The table below collects the calculated Debye temperature, effective electron mass and Poisson's ratio of 11 crystals that contain oxygen, obtained with PBEsol in the unnamed code.

\begin{tabular}{lrrrr}
\hline
crystal & structure & elastic Debye temperature (K) & electron mass (mₑ) & Poisson's ratio \\
\hline
Sr2NbBiO6 & Amm2 & 188.8 & 1.68 & 0.3785 \\
Sc2SiGeO7 & Cm & 570.7 & 2.21 & 0.3248 \\
YScO3 & Pmn2\_1 & 516.3 & 0.69 & 0.3215 \\
NbBiO4 & P2/c & 378.9 & 1.05 & 0.3202 \\
Lu2VAsO8 & I-4m2 & 429.7 & 2.10 & 0.3202 \\
LuYSi2O7 & C2 & 498.1 & 0.49 & 0.3155 \\
AlGa3O6 & Cm & 584.6 & 0.27 & 0.3054 \\
Hf2Sb2O7 & Fd-3m & 432.8 & 0.47 & 0.2962 \\
Ba4Zr3HfO12 & Im-3m & 518.3 & 0.48 & 0.2475 \\
RbKNb2O6 & P4/mmm & 676.5 & 0.38 & 0.2361 \\
SiO2 & Pbcn & 1191.1 & 0.41 & 0.2121 \\
\hline
\end{tabular}

In general, a higher Poisson's ratio goes together with a larger effective electron mass, though not in every case. For AlGa3O6, the Poisson's ratio of 0.3054 exceeds the 0.2475 of Ba4Zr3HfO12, yet its effective electron mass is smaller, 0.27 mₑ against 0.48 mₑ, contrary to the trend. Despite almost equal Poisson's ratios, 0.3248 for Sc2SiGeO7 and 0.3202 for NbBiO4, the two differ clearly in effective electron mass: 2.21 mₑ against 1.05 mₑ.